# Maximum gap near the Fermi level and maximum atomic spin moment for a set of point defects in crystals that contain indium

The table lists the maximum gap near the Fermi level and maximum atomic spin moment of 6 point defects in crystals that contain indium, calculated with B3LYP in VASP. All structures were relaxed with PBE before these calculations.

| crystal | crystal structure | defect | max. gap near the Fermi level (eV) | max. spin moment of an atom (μB) |
|---|---|---|---|---|
| AlGaIn2O6 | P-6m2 | Cd-doped, cell of 30 atoms | 2.582 | 0.123 |
| ScAl2InN4 | R3m | C-doped, cell of 32 atoms | 1.577 | 0.306 |
| Ga2InN3 | P3m1 | Ga vacancy (site 4 of 4), cell of 35 atoms | 0.896 | 0.513 |
| GaInSbAs | R3m | Sb vacancy, cell of 27 atoms | 0.617 | 0.050 |
| Ga2InSb3 | Imm2 | Ga-on-Sb antisite (next to 2 Ga and 2 In), cell of 30 atoms | 0.537 | 0.112 |
| InSb | wurtzite | Sb vacancy, cell of 35 atoms | 0.252 | 0.041 |

The maximum gap near the Fermi level ranges from 0.252 eV for the Sb vacancy in InSb to 2.582 eV for Cd-doped AlGaIn2O6. As a rule, though with exceptions, the crystals with a larger maximum gap near the Fermi level also have a larger maximum atomic spin moment. The tendency does not hold for Cd-doped AlGaIn2O6 and the Ga vacancy in Ga2InN3. Although Cd-doped AlGaIn2O6 has the larger maximum gap near the Fermi level, 2.582 eV compared with 0.896 eV, its maximum atomic spin moment of 0.123 μB is smaller than the 0.513 μB of the Ga vacancy in Ga2InN3. The mean maximum gap near the Fermi level is 0.469 eV among the 3 crystals that contain antimony and 1.685 eV among the others.